The following table collects calculated mean nearest-neighbour distance, minimum optical phonon frequency and maximum zone-centre phonon frequency without LO shift for 7 crystals that contain calcium. We obtain them with PET-OMat-S in UPET.

| crystal | structure | mean nearest-neighbour distance (Å) | min. optical phonon at Γ (cm⁻¹) | max. phonon at Γ, no LO shift (cm⁻¹) |
|---|---|---|---|---|
| BaCaMn2O6 | P4/mmm | 2.11 | -104.43 | 529 |
| Ca2TaSbO6 | I4/m | 2.12 | -185.99 | 763 |
| Ca2LaTaO6 | I4/m | 2.14 | -194.37 | 799 |
| CaCuP | P6_3/mmc | 2.57 | 98.05 | 286 |
| CaHfAu10 | P6/mmm | 2.84 | -48.37 | 220 |
| Ca2MgHgPd | Imm2 | 2.94 | 56.93 | 241 |
| CaZnSn2 | P4/mmm | 3.26 | 48.61 | 204 |

The mean nearest-neighbour distance ranges from 2.11 Å for BaCaMn2O6 to 3.26 Å for CaZnSn2. When we move to crystals whose maximum zone-centre phonon frequency without LO shift is higher, the mean nearest-neighbour distance mostly becomes smaller. The tendency does not hold for Ca2LaTaO6 and BaCaMn2O6. Although Ca2LaTaO6 has a higher maximum zone-centre phonon frequency without LO shift (799 cm⁻¹ against 529 cm⁻¹), its mean nearest-neighbour distance is larger than that of BaCaMn2O6 (2.14 Å against 2.11 Å).

In this table, a negative phonon frequency stands for an imaginary frequency. An imaginary frequency means that the structure is not stable in this form.